This table collects RPBE results for the minimum direct gaps of 7 crystals that contain tellurium. I performed the calculations with Quantum ESPRESSO. For the crystal structures, I relied on a prior relaxation performed with PBEsol. I list the mean atomic mass for reference. It follows from the chemical formula rather than from the calculations.

| crystal | structure | minimum direct gap (eV) | mean atomic mass (u) |
|---|---|---|---|
| Mg3Te2Se | P3m1 | 2.1 | 67.85 |
| ScCoTe | half-Heusler | 1.3 | 77.16 |
| KAgTe | P4/nmm | 1.0 | 91.52 |
| CuTe2I | P2_1/c | 0.9 | 111.41 |
| Cd3Te2Se | P3m1 | 0.5 | 111.90 |
| CdTe | zinc blende | 0.9 | 120.00 |
| Mg2Hg3Te5 | Imm2 | 0.5 | 128.84 |

I observe a tendency for the minimum direct gap to decrease as the mean atomic mass increases, with some exceptions. Compare CdTe and Cd3Te2Se. The mean atomic mass of CdTe is higher (120.00 u against 111.90 u), but its minimum direct gap is larger (0.9 eV against 0.5 eV), contrary to the tendency.